## Summary of minimum direct gaps across crystals that contain hafnium

Calculated minimum direct gaps for 15 crystals that contain hafnium are tabulated here. Method: LDA, program: Quantum ESPRESSO. Structures were relaxed beforehand with PBEsol. The mean atomic mass is not a calculated result. It follows from the formula.

```
crystal             minimum direct gap (eV)  mean atomic mass (u)
ZrHf3O8 (Cm)                            4.5                    63
LaScHf2O7 (C2)                          4.2                    59
ZrHfO4 (I4_1/a)                         4.2                    56
Sr3HfSnO7 (I4mm)                        3.4                    56
ZrHf2SnO8 (P1)                          3.3                    58
Zr3HfO8 (Cmmm)                          3.3                    48
HfSnO4 (Pmma)                           3.0                    60
Ba2HfTiO6 (P4/mmm)                      2.4                    60
HfSnO4 (Cmmm)                           2.3                    60
KSrHfBiO6 (F-43m)                       1.6                    61
HfSiC2 (R3m)                            1.2                    58
HfSiC2 (P6_3mc)                         1.0                    58
HfSi3C4 (P-4m2)                         0.9                    39
Hf5GeN8 (F-43m)                         0.8                    77
MgHfN2 (I4_1/amd)                       0.7                    58
```

- The minimum direct gap spans 0.7 eV (MgHfN2) to 4.5 eV (ZrHf3O8).
- Across these entries the minimum direct gap and the mean atomic mass vary without a clear pattern between them.
- Mean minimum direct gap: 3.2 eV for the 10 crystals that contain oxygen, 0.9 eV for the rest.